Computed band gap, lattice thermal conductivity at 300 K and lattice parameter a for crystals of space group P-4m2

The following table contains the band gap, lattice thermal conductivity at 300 K and lattice parameter a of 9 crystals of space group P-4m2. These values were obtained by calculation with r2SCAN, run in the unnamed plane-wave code.

```
crystal,band gap (eV),lattice thermal conductivity at 300 K (W/(m K)),a (Å)
MgZnO2,2.5,44.02,3.240
AlGaIn2P4,1.7,38.96,4.011
Ga3AsP2,1.6,38.76,3.905
AlGaIn2As4,0.7,20.00,4.162
AlGaIn2Sb4,0.4,14.85,4.496
ZnSnSb2,0.0,14.62,4.486
Mg4Te3Se,2.8,11.68,4.490
Zn3CdSe4,1.5,7.75,4.073
Cd4Te3Se,1.0,4.62,4.572
```

The table showed a tendency for the lattice thermal conductivity at 300 K to be lower in crystals where the lattice parameter a was larger. Compared with Zn3CdSe4, AlGaIn2Sb4 had a larger lattice parameter a, 4.496 Å against 4.073 Å, and yet a higher lattice thermal conductivity at 300 K, 14.85 W/(m K) against 7.75 W/(m K), contrary to the tendency.

Along the series AlGaIn2P4 38.96 W/(m K), AlGaIn2As4 20.00 W/(m K), AlGaIn2Sb4 14.85 W/(m K), where one element was exchanged for its heavier neighbour in the group, the lattice thermal conductivity at 300 K fell throughout. A mean lattice thermal conductivity at 300 K of 8.02 W/(m K) was found for the 3 crystals that contain selenium, against 28.54 W/(m K) for the rest. No crystal in the table exceeded MgZnO2 in lattice thermal conductivity at 300 K (44.02 W/(m K)), and none fell below Cd4Te3Se (4.62 W/(m K)).